The table lists the band gap, density and volume per atom of 10 crystals that contain cadmium, calculated with PBEsol in the unnamed code. The mean atomic mass is not a computed result. It follows from the chemical formula.

| crystal | band gap (eV) | density (g/cm³) | volume per atom (Å³) | mean atomic mass (u) |
|---|---|---|---|---|
| Zn2In3Cd3 (P1) | 0.0 | 7.930 | 21.265 | 102 |
| HgCdTe2 (P-4m2) | 0.0 | 6.867 | 34.348 | 142 |
| Zn3CdHg2O6 (Cm) | 0.2 | 8.734 | 12.766 | 67 |
| Cd8Te6SeS (Cm) | 0.4 | 5.746 | 32.075 | 111 |
| CdSe (R3m) | 0.5 | 5.649 | 28.130 | 96 |
| Mg2CdHg2Te5 (C222) | 0.6 | 5.870 | 33.952 | 120 |
| ZnCdSe2 (R3m) | 0.6 | 5.542 | 25.148 | 84 |
| CdSe (P4_2/mnm) | 0.7 | 5.364 | 29.623 | 96 |
| AlCdAsS (R3m) | 1.2 | 4.348 | 23.526 | 62 |
| Mg2Cd3Se5 (I-4m2) | 1.2 | 4.748 | 27.306 | 78 |

At the two ends of the range in density stand Zn3CdHg2O6, with 8.734 g/cm³, and AlCdAsS, with 4.348 g/cm³. Where the density is higher, the band gap is mostly smaller. The trend does not hold for Zn3CdHg2O6 against HgCdTe2. Although Zn3CdHg2O6 has a higher density, 8.734 g/cm³ compared with 6.867 g/cm³, its band gap of 0.2 eV is larger than the 0.0 eV of HgCdTe2. Dividing the table by whether the crystals contain zinc gives 3 crystals with a mean density of 7.402 g/cm³ and a remainder with a mean of 5.513 g/cm³.